For each of 20 crystals that contain oxygen, the table gives effective electron mass and volume per atom. Values are results of WC calculations carried out with SIESTA. Not all of these crystals are known to be obtainable, and calculations of this kind cannot settle this. Some exist only on paper.

| crystal | electron mass (mₑ) | volume per atom (Å³) |
|---|---|---|
| SrZr2PbO6 (Cmmm) | 0.60 | 13.9 |
| AlGaIn2O6 (R3) | 0.22 | 10.8 |
| Ba2TiSnO6 (Fm-3m) | 0.45 | 13.5 |
| Sr2SnO4 (I4/mmm) | 0.35 | 15.0 |
| ScGa2InO6 (R3) | 0.29 | 11.0 |
| ZrTiGe2O6 (I4mm) | 0.41 | 13.2 |
| V2O5 (Cm) | 3.73 | 11.9 |
| HfPbO2F2 (R3m) | 0.46 | 13.7 |
| La2CrO6 (I-42m) | 1.38 | 15.6 |
| GaCuO2 (R-3m) | 0.45 | 11.0 |
| BaSr2Zr3O9 (Cmmm) | 0.48 | 14.3 |
| ZrTiPb2O6 (R3m) | 0.96 | 13.3 |
| Na6S5O (P3) | 0.39 | 21.7 |
| ZrTi2SnO8 (I-4) | 1.11 | 10.8 |
| Ca2Pt3O8 (R-3m) | 1.55 | 13.2 |
| BeCd3O4 (I-42m) | 0.11 | 13.2 |
| ScAlGa2O6 (C2/m) | 0.34 | 10.2 |
| BaNaRePbO6 (F-43m) | 0.84 | 13.8 |
| SnC2O6 (C2) | 0.67 | 9.8 |
| GeO2 (rutile) | 0.19 | 9.7 |

The largest volume per atom in the table belongs to Na6S5O (21.7 Å³), the smallest to GeO2 (9.7 Å³). No clear relation between the volume per atom and the effective electron mass is apparent in this table. A mean volume per atom of 10.8 Å³ is found for the 4 crystals that contain gallium, and one of 13.5 Å³ for the rest.